Calculations with PET-OMat-S, carried out in UPET, gave the mean nearest-neighbour distance, longitudinal speed of sound and Debye temperature of 7 crystals of space group Pmm2 that contain copper shown in the table. The mean atomic mass was not calculated but followed directly from the formula of each crystal.

| crystal | mean nearest-neighbour distance (Å) | mean atomic mass (u) | longitudinal speed of sound (km/s) | elastic Debye temperature (K) |
|---|---|---|---|---|
| HfTiCuBi3 | 2.934 | 152.81 | 3.3 | 205.9 |
| HfTiCuSb3 | 2.844 | 109.20 | 4.2 | 272.0 |
| HfTiCuAs3 | 2.646 | 85.78 | 4.4 | 285.1 |
| MnCoCu5Pd | 2.543 | 67.25 | 4.8 | 345.1 |
| HfTiCuP3 | 2.533 | 63.80 | 4.8 | 269.0 |
| FeCoNiCu | 2.477 | 59.25 | 5.4 | 413.6 |
| Al4NiCu2Rh | 2.539 | 49.58 | 5.8 | 402.2 |

A tendency was seen for the Debye temperature to be higher in crystals with a higher longitudinal speed of sound. The trend was broken by HfTiCuP3 and HfTiCuAs3: although the longitudinal speed of sound was higher for HfTiCuP3 (4.8 km/s) than for HfTiCuAs3 (4.4 km/s), the Debye temperature of HfTiCuP3 was lower, at 269.0 K against 285.1 K. For the 4 crystals that contain titanium, the Debye temperature averaged 258.0 K. The other crystals averaged 387.0 K. Whether all of these crystals can actually be made was not addressed by the calculations, and some of them exist only on paper.